## Properties of point defects in crystals that contain tin: change in volume per atom and distance to the site's neighbours

Calculated values of change in volume per atom and distance to the site's neighbours are given below for 13 point defects in crystals that contain tin. All calculations were performed with PET-MAD-S 1.6+D3(BJ) in UPET.

```
crystal     crystal structure                                          defect  change in volume (%)  mean distance to neighbours (Å)
SnSiO4                   Cmmm  12.5% F, +1% biaxial strain in the (001) plane                  3.42                             1.97
Si4Ge5Sn                  I-4                                         8.33% B                 -2.81                             2.13
Ba2TiSnO6               Fm-3m                      Pb-doped, cell of 40 atoms                  1.49                             2.15
Cu2ZnSnS4                 I-4                                        12.5% Si                 -1.27                             2.16
BaSnF4                 P4/nmm                      Pb-doped, cell of 24 atoms                  0.94                             2.32
SnS2                   P6_3mc                                        5.56% Se                 -0.33                             2.55
MgAg2SnTe4              I-42m                      Zn-doped, cell of 40 atoms                 -0.82                             2.66
Sn3SeS5                    Cm                                        6.67% As                  0.58                             2.67
SnSe2               CdI2 type                                        5.56% Hf                 -0.03                             2.69
GeSn4Se5S5               P3m1                                          20% Cl                  0.92                             2.81
Sn4SeS7                    Cm                      Br-doped, cell of 24 atoms                  1.43                             2.84
Sn3Se4S2                   Cm                      Sb-doped, cell of 27 atoms                  0.41                             2.92
Sn2SeS3                  P3m1                                         16.7% I                  5.70                             3.08
```

Of the listed crystals, Sn2SeS3 with 16.7% I has the largest change in volume per atom, at 5.70 %, and Si4Ge5Sn with 8.33% B the smallest, at -2.81 %. In these data, the distance to the site's neighbours gives no clear indication of the change in volume per atom. Although the distance to the site's neighbours is almost equal for Si4Ge5Sn with 8.33% B (2.13 Å) and Pb-doped Ba2TiSnO6 (2.15 Å), the change in volume per atom differs clearly, at -2.81 % against 1.49 %.